Using VASP 6.6.1 at the PBEsol level, we calculated the birefringence, maximum zone-centre phonon frequency without LO shift, Debye temperature and elastic constant C13 of 6 crystals that contain hafnium. The results are tabulated below.

\begin{tabular}{lrrrrr}
\hline
crystal & structure & birefringence, extraordinary less ordinary index & max. phonon at Γ, no LO shift (cm⁻¹) & elastic Debye temperature (K) & C13 (GPa) \\
\hline
Sr2ZrHfO6 & P4/mmm & 0.00 & 793 & 541 & 75.9 \\
Sr2HfSnO6 & P4/m & 0.01 & 771 & 515 & 100.1 \\
MgHfO3 & R32 & 0.04 & 700 & 481 & 101.6 \\
HfGeO4 & I-4m2 & 0.01 & 740 & 423 & 140.9 \\
HfSnO3 & R3m & -0.08 & 598 & 367 & 84.4 \\
ZrHfO4 & I-4m2 & -0.04 & 638 & 359 & 145.9 \\
\hline
\end{tabular}

The Debye temperature and the maximum zone-centre phonon frequency without LO shift broadly move together: crystals with a higher Debye temperature mostly show a higher maximum zone-centre phonon frequency without LO shift. The tendency does not hold for MgHfO3 and HfGeO4. The Debye temperature is 481 K for MgHfO3 and 423 K for HfGeO4, while the maximum zone-centre phonon frequency without LO shift is 700 cm⁻¹ and 740 cm⁻¹ respectively, so the maximum zone-centre phonon frequency without LO shift of MgHfO3 is lower. At 541 K, the Debye temperature of Sr2ZrHfO6 is the highest in the set. At the other end, ZrHfO4 has a Debye temperature of 359 K.